**Band gap and ionisation energy for a set of single layers**

Here we present band gap and ionisation energy for 8 single layers, all calculated with HSE03 in the unnamed code. We used structures previously relaxed at the PBEsol level.

```
crystal  band gap (eV)  ionisation energy (eV)
MgZnBr4            4.7                    7.82
MgCdBr4            4.5                    7.82
MgMnBr4            4.1                    7.09
MgHgBr4            3.0                    7.53
WSeS               2.1                    5.64
MoSeS              1.9                    5.88
HfSeS              1.4                    7.08
TiS2               0.4                    6.00
```

The ionisation energy and the band gap broadly rise together: where the ionisation energy is higher, the band gap is mostly larger. Compare HfSeS and WSeS: the ionisation energy is higher for HfSeS (7.08 eV against 5.64 eV), while the band gap of HfSeS is smaller (1.4 eV against 2.1 eV).

The mean ionisation energy comes to 6.15 eV across the 4 crystals that contain sulfur, and to 7.57 eV across the others. For MgMnBr4 and HfSeS, the ionisation energy is almost the same (7.09 eV and 7.08 eV), while the band gap differs markedly (4.1 eV and 1.4 eV).